## Mean nearest-neighbour distance and density across crystals of space group I-4 that contain oxygen

The table holds calculated mean nearest-neighbour distance and density for 19 crystals of space group I-4 that contain oxygen. All runs used MACE-MPA-0+D3(BJ) in MACE 0.3.16.

```
crystal     mean nearest-neighbour distance (Å)  density (g/cm³)
RbLaAu4O8                                  2.11              9.2
BaZrHfPbO6                                 2.22              8.1
ZrHf2SiO8                                  1.89              7.8
SrZrHfPbO6                                 2.19              7.8
MgZrHfPbO6                                 2.15              7.6
BaTiSnPbO6                                 2.14              7.6
CaZrHfPbO6                                 2.18              7.5
Zr2HfSnO8                                  2.05              7.3
Zr2SiPbO8                                  1.92              6.7
Zr2HfTiO8                                  1.98              6.6
ZrHfSi2O8                                  1.74              6.3
ZrHfTiSiO8                                 1.82              6.3
BaSrTiSnO6                                 2.13              6.2
Zr2TiSiO8                                  1.83              5.1
Mg4ZrGeO8                                  1.89              3.5
SiGeO4                                     1.66              3.0
AlAsO4                                     1.72              2.8
Al4As3PO16                                 1.68              2.6
AlPO4                                      1.57              2.2
```

I find the largest mean nearest-neighbour distance for BaZrHfPbO6 (2.22 Å) and the smallest for AlPO4 (1.57 Å). Where the mean nearest-neighbour distance is larger, the density is usually higher too. I note an exception in BaSrTiSnO6 and ZrHf2SiO8. The mean nearest-neighbour distance is 2.13 Å for BaSrTiSnO6 and 1.89 Å for ZrHf2SiO8, and the density is 6.2 g/cm³ and 7.8 g/cm³, so the density of BaSrTiSnO6 is lower. I note that ZrHfSi2O8 and AlAsO4 are close in mean nearest-neighbour distance, 1.74 Å versus 1.72 Å, yet far apart in density, 6.3 g/cm³ versus 2.8 g/cm³. Caveat: calculations of this kind say nothing about whether all of these crystals can be made, and some have only been described on paper.